## A look at minimum direct gap and effective electron mass in crystals that contain barium

For 10 crystals that contain barium, we calculated the minimum direct gap and effective electron mass. The calculations used r2SCAN+D3(BJ) and were carried out in GPAW.

| crystal | minimum direct gap (eV) | electron mass (mₑ) |
|---|---|---|
| BaCuSF (P4/nmm) | 1.9 | 0.5 |
| BaNa2S2 (P-3m1) | 3.6 | 0.7 |
| BaP2H4O4 (Ccce) | 5.7 | 0.7 |
| BaCuSeF (P4/nmm) | 1.7 | 0.4 |
| BaS (rock salt) | 2.6 | 0.4 |
| BaAg2S2 (P-3m1) | 1.3 | 0.2 |
| BaF2 (fluorite) | 7.5 | 0.5 |
| BaCaO2 (P-6m2) | 3.3 | 0.6 |
| BaPbF4 (P4/nmm) | 4.6 | 0.6 |
| BaO (P4/nmm) | 4.0 | 0.7 |

BaF2 has the largest minimum direct gap in the table. The smallest belongs to BaAg2S2. Crystals with a larger minimum direct gap tend to have a larger effective electron mass as well. Compare BaF2 with BaNa2S2. The minimum direct gap is 7.5 eV for BaF2 and 3.6 eV for BaNa2S2. The effective electron mass is 0.5 mₑ for BaF2 and 0.7 mₑ for BaNa2S2. So BaF2 has the larger minimum direct gap but the smaller effective electron mass.